Point defects in crystals that contain yttrium: change in volume per atom and distance to the site's neighbours

I calculated the change in volume per atom and distance to the site's neighbours of 16 point defects in crystals that contain yttrium with r2SCAN in GPAW, and the table below lists the results.

| crystal | crystal structure | defect | change in volume (%) | mean distance to neighbours (Å) |
|---|---|---|---|---|
| YMgTl | P-62m | 16.7% Al | -1.1 | 3.248 |
| Ca2Y2As2C | P-6m2 | 25% Se | 0.0 | 3.026 |
| YRh | CsCl type | 25% Ir | -0.2 | 2.962 |
| YCuAsP | P4/nmm | 25% Pb | 3.9 | 2.949 |
| NaLiY2S4 | C2/m | 25% Hf | -3.9 | 2.601 |
| YSc6N7 | C2/m | 14.3% S | 7.1 | 2.504 |
| YN | rock salt | 25% Zr | -5.4 | 2.400 |
| YIn3N4 | Pm-3m | 25% C | 2.1 | 2.379 |
| YSc2N3 | C2/c | 16.7% C | 2.0 | 2.363 |
| Y4MgZnS8 | F-43m | 12.5% P | 0.9 | 2.345 |
| YNi2B2C | I4/mmm | 25% Au | 7.2 | 2.306 |
| LaY2AlO6 | R3 | 16.7% N | 1.7 | 2.260 |
| YAlO3 | R32 | 25% Ti | -4.5 | 2.090 |
| YTaO4 | P2/c | 12.5% N | 1.5 | 1.989 |
| Ba2YCu3O6 | P4/mmm | 16.7% C | 3.6 | 1.876 |
| YB6 | Pm-3m | 16.7% C | -3.3 | 1.638 |

In this set the distance to the site's neighbours does not follow the change in volume per atom in any clear way. Of all entries, YNi2B2C with 25% Au comes out with the largest change in volume per atom (7.2 %), while YN with 25% Zr has the smallest (-5.4 %).